### Work function, mean nearest-neighbour distance and density of states near the Fermi level of films with (111) faces that contain vanadium

For 6 films with (111) faces that contain vanadium we computed the work function, mean nearest-neighbour distance and density of states near the Fermi level with PBEsol in the unnamed code, and the results are collected in the table.

| crystal | crystal structure | film | work function (eV) | mean nearest-neighbour distance (Å) | DOS within 0.2 eV of the Fermi level (states/eV per atom) |
|---|---|---|---|---|---|
| VIr3(111) | Cu3Au type | 11.0 Å | 5.410 | 2.5905 | 0.838 |
| V7W2(111) | – | 8 Å, W at the surface | 4.214 | 2.4401 | 1.070 |
| VNi2Si3(111) | – | 12 Å, V at the surface | 3.958 | 2.2992 | 0.627 |
| V(111) | bcc | 16.2 Å | 3.937 | 2.4487 | 1.638 |
| Ta2V7(111) | – | 8 Å, Ta at the surface | 3.440 | 2.4894 | 1.490 |
| Ti2V7(111) | – | 8 Å, Ti at the surface | 3.144 | 2.4815 | 1.521 |

Sorted from the highest density of states near the Fermi level to the lowest density of states near the Fermi level, the list starts with V(111) at 1.638 states/eV per atom and ends with VNi2Si3(111) at 0.627 states/eV per atom. There is a tendency in the table: a larger work function mostly comes with a lower density of states near the Fermi level. Compare VIr3(111) with VNi2Si3(111). Although VIr3(111) has a larger work function (5.410 eV versus 3.958 eV), its density of states near the Fermi level is higher (0.838 states/eV per atom versus 0.627 states/eV per atom). For VNi2Si3(111) the work function is 3.958 eV, for V(111) it is 3.937 eV, almost the same. Their density of states near the Fermi level, on the other hand, is 0.627 states/eV per atom and 1.638 states/eV per atom.